This table gives calculated shear modulus, mean nearest-neighbour distance and formation energy for 6 crystals that contain arsenic. The calculations used r2SCAN and were run in VASP. Unlike the other columns, the mean atomic mass needs no calculation. The formula gives it.

| crystal | mean atomic mass (u) | shear modulus (GPa) | mean nearest-neighbour distance (Å) | formation energy (eV/atom) |
|---|---|---|---|---|
| In4AsP3 (I-42m) | 78 | 33.18 | 2.5675 | -0.3743 |
| GaInAs2 (P3m1) | 84 | 34.32 | 2.5067 | -0.3822 |
| InAs (wurtzite) | 95 | 28.16 | 2.6427 | -0.3869 |
| Al3GaAs2P2 (Pm) | 45 | 49.64 | 2.3867 | -0.6283 |
| Sr3As2 (Fdd2) | 83 | 13.70 | 3.0830 | -1.2544 |
| Ca4As2O (I4/mmm) | 47 | 45.69 | 2.5723 | -1.9584 |

The range of shear modulus runs from 13.70 GPa for Sr3As2 up to 49.64 GPa for Al3GaAs2P2. The shear modulus mostly goes down as the mean nearest-neighbour distance goes up. The tendency does not hold for Ca4As2O and In4AsP3. With 2.5723 Å, Ca4As2O has a larger mean nearest-neighbour distance than In4AsP3 (2.5675 Å), while its shear modulus, 45.69 GPa, is higher than that of In4AsP3 (33.18 GPa).